Computed electron affinity, ionisation energy and minimum direct gap in films that contain gallium

We calculated the electron affinity, ionisation energy and minimum direct gap of 11 films that contain gallium with LDA in VASP and give the results in the table. Before these calculations, the structures had been relaxed with PBE.

```
crystal,crystal structure,film,electron affinity (eV),ionisation energy (eV),minimum direct gap (eV)
GaAlSb2(11-20),R3m,4.4 Å,4.09,5.2,1.3
GaSb(110),zinc blende,4.4 Å,4.20,5.0,1.2
Al3GaInAs5(11-20),R3m,8.2 Å,4.31,5.4,1.3
GaInSbAs(100),Pmm2,10.9 Å,4.42,4.7,0.3
Ga3Sb2As(010),Imm2,12.9 Å,4.54,4.8,0.2
GaP(110),zinc blende,9.7 Å,4.58,5.5,1.5
GaAs(110),zinc blende,22.4 Å,4.67,5.1,0.4
GaN(110),zinc blende,9.7 Å,4.67,6.1,1.5
LiGaSe2(11-20),R3m,10.1 Å,4.93,5.8,0.9
GaInN2(010),Pmc2_1,11.8 Å,5.00,5.5,0.5
Ga2O3(001),C2/m,11.4 Å,6.24,7.1,0.9
```

Crystals with a larger electron affinity mostly have a higher ionisation energy as well, though not in every case. This does not hold for GaInSbAs(100) against GaAlSb2(11-20). With 4.42 eV its electron affinity is larger than the 4.09 eV of GaAlSb2(11-20), but its ionisation energy is lower: 4.7 eV compared with 5.2 eV. GaInN2(010) and GaN(110) also go against the trend. GaInN2(010) has the larger electron affinity (5.00 eV against 4.67 eV), yet its ionisation energy is lower (5.5 eV against 6.1 eV). Taking only the 4 crystals that contain antimony, the mean electron affinity comes to 4.31 eV, against 4.91 eV for the remaining ones.